### Calculated formation energy and lattice parameter a of crystals of space group I-4m2 that contain sulfur

In the table below, 8 crystals of space group I-4m2 that contain sulfur are listed together with their formation energy and lattice parameter a, which were calculated with AM05 using SIESTA.

```
crystal     formation energy (eV/atom)  a (Å)
Zn5TeSe2S2                      −0.553  4.024
Cd5TeS4                         −0.529  4.250
SnBi2Te2S2                      −0.151  6.064
SnSb2Te2S2                      −0.069  5.966
SnAs2Te2S2                       0.080  5.769
W4SN                             0.330  4.547
W4BS                             0.359  4.549
W4CS                             0.450  4.530
```

The formation energy ranges from −0.553 eV/atom for Zn5TeSe2S2 to 0.450 eV/atom for W4CS. In this set of crystals, the formation energy shows no clear dependence on the lattice parameter a. Along SnAs2Te2S2 0.080 eV/atom, SnSb2Te2S2 −0.069 eV/atom, SnBi2Te2S2 −0.151 eV/atom, where only one element moves down its group, each step is accompanied by a fall in the formation energy.